### Table of net spin moment per atom and volume per atom for crystals of space group P3m1

For 8 crystals of space group P3m1, the table gives the net spin moment per atom and volume per atom as calculated with PBEsol in VASP 6.6.1.

```
crystal   net moment per atom (μB)  volume per atom (Å³)
CrFeTeS                        0.0                16.168
GaCuO2                         0.0                11.890
MnFeCo                         0.1                10.044
ZnCdCuO3                       0.1                12.924
In2CoAu                        0.3                18.602
MgCoAsCl                       0.5                20.362
CrCdTeS                        0.9                21.080
VMnSbAs                        0.9                17.007
```

In the table, the largest volume per atom belongs to CrCdTeS (21.080 Å³) and the smallest volume per atom to MnFeCo (10.044 Å³). A larger volume per atom mostly goes with a larger net spin moment per atom. Against this tendency, CrFeTeS has a larger volume per atom than MnFeCo (16.168 Å³ and 10.044 Å³) and still a smaller net spin moment per atom (0.0 μB and 0.1 μB).